Worked example: distance to the site's neighbours and change in volume per atom for point defects in crystals that contain selenium

This exercise uses calculated data for 7 point defects in crystals that contain selenium. The table gives distance to the site's neighbours and change in volume per atom, obtained with PBE+D3(BJ) in VASP.

| crystal | crystal structure | defect | mean distance to neighbours (Å) | change in volume (%) |
|---|---|---|---|---|
| Sb2Te2Se | R-3m | 14.3% I | 3.23 | 2.6 |
| TaMo3Se3S5 | Pm | 10% Cl | 2.49 | 0.1 |
| Sn2SeS3 | P3m1 | 25% P | 2.70 | −1.2 |
| Ti2Sn3Se5S5 | P3m1 | 11.1% Sb | 2.71 | 0.0 |
| HfPtSe2S2 | Pm | Br-doped, cell of 24 atoms | 2.84 | 1.1 |
| WMoSe4 | P-3m1 | 25% Bi | 2.92 | 3.3 |
| HfSe2 | CdI2 type | 25% Br, −0.75% biaxial strain in the (0001) plane | 2.76 | 1.4 |

The largest distance to the site's neighbours in the table belongs to Sb2Te2Se with 14.3% I, at 3.23 Å. The smallest belongs to TaMo3Se3S5 with 10% Cl, at 2.49 Å. There is a general trend between the distance to the site's neighbours and the change in volume per atom. It is not strict, but a larger distance to the site's neighbours mostly means a larger change in volume per atom. An example against the trend is Sb2Te2Se with 14.3% I compared with WMoSe4 with 25% Bi. With 3.23 Å against 2.92 Å, Sb2Te2Se with 14.3% I has the larger distance to the site's neighbours. Its change in volume per atom, however, is smaller: 2.6 % against 3.3 %. Some crystals here contain sulfur, namely 4 of them. Their distance to the site's neighbours averages 2.69 Å. The rest average 2.97 Å.